The following table gives the bulk modulus, density and shear modulus of 7 crystals of space group Imm2, as calculated with PET-OMAD-S in UPET.

```
crystal        bulk modulus (GPa)  density (g/cm³)  shear modulus (GPa)
Mg4Cd4Te3SeS4                  47              4.3                   14
ZrTiNbN3                      262              7.2                  133
Sc2GeSeS3                      65              3.9                   39
GaIn2Sb2As                     45              5.6                   21
Si5Sn                          76              3.3                   40
Si4Ge3Sn3                      62              4.6                   32
Ti3Al6CuPt2                   128              7.1                   61
```

The highest bulk modulus in the table was found for ZrTiNbN3 (262 GPa), the lowest for GaIn2Sb2As (45 GPa). A tendency was apparent for the shear modulus to be higher in crystals whose bulk modulus was higher. An exception to this tendency was Mg4Cd4Te3SeS4: its bulk modulus was higher than that of GaIn2Sb2As (47 GPa against 45 GPa), yet its shear modulus was lower (14 GPa against 21 GPa).